## Results for crystals that contain sulfur: volume per atom, band gap and formation energy

For 10 crystals that contain sulfur, the volume per atom, band gap and formation energy were calculated with PBEsol, using VASP. The values are collected below. The mean atomic mass needs no calculation of the crystal. It is fixed by the chemical formula. PBEsol usually gives band gaps that are smaller than those measured.

| crystal | structure | volume per atom (Å³) | band gap (eV) | mean atomic mass (u) | formation energy (eV/atom) |
|---|---|---|---|---|---|
| Li4SeS | R-3m | 16.275 | 2.83 | 23.1 | -1.30 |
| YCuS2 | Pnma | 19.476 | 0.96 | 54.1 | -1.39 |
| Fe3CoSe2S2 | Pm | 13.050 | 0.00 | 56.1 | -0.37 |
| Cu2SnS3 | Cc | 19.559 | 0.00 | 57.0 | -0.37 |
| MgCd2S3 | Pmn2_1 | 24.007 | 1.47 | 57.6 | -0.88 |
| AlGaTeS2 | P4_3 | 25.036 | 2.22 | 57.7 | -0.71 |
| Rb4GeS4 | P-43m | 31.413 | 2.22 | 60.3 | -0.98 |
| Mg5HgTe2Se3S | Cm | 28.085 | 1.33 | 70.5 | -0.93 |
| BaHfS3 | cubic perovskite | 24.112 | 0.54 | 82.4 | -1.88 |
| Cs3CuS | P6_3/mmc | 50.633 | 1.73 | 98.9 | -0.27 |

The volume per atom is largest for Cs3CuS (50.633 Å³) and smallest for Fe3CoSe2S2 (13.050 Å³). Crystals with a larger volume per atom mostly have a higher mean atomic mass as well, though not in every case. One case against the tendency: Rb4GeS4 has a volume per atom of 31.413 Å³ and BaHfS3 one of 24.112 Å³, but the mean atomic mass of Rb4GeS4 (60.3 u) is lower than that of BaHfS3 (82.4 u).